### Crystals of the CsCl type: lattice parameter a, maximum atomic spin moment and density

Listed here are lattice parameter a, maximum atomic spin moment and density for 10 crystals of the CsCl type. They were obtained from calculations with GPAW 26.7.0 at the PBE level.

| crystal | a (Å) | max. spin moment of an atom (μB) | density (g/cm³) |
|---|---|---|---|
| MnAu | 3.205 | 3.795 | 12.7 |
| LiMn | 3.074 | 3.687 | 3.5 |
| MnRh | 3.039 | 3.403 | 9.3 |
| FePd | 3.053 | 3.046 | 9.5 |
| MnCo | 2.857 | 2.747 | 8.1 |
| CoPd | 3.004 | 1.981 | 10.1 |
| RuRe | 3.083 | 0.326 | 16.3 |
| NiCu | 2.839 | 0.202 | 8.9 |
| RhRu | 3.067 | 0.186 | 11.7 |
| ZrCu | 3.271 | 0.184 | 7.3 |

The maximum atomic spin moment ranges from 0.184 μB for ZrCu to 3.795 μB for MnAu. Within this set, the density does not follow the maximum atomic spin moment in any evident way. Splitting the table by whether the crystals contain manganese gives mean maximum atomic spin moments of 3.408 μB for those 4 crystals and 0.988 μB for the others.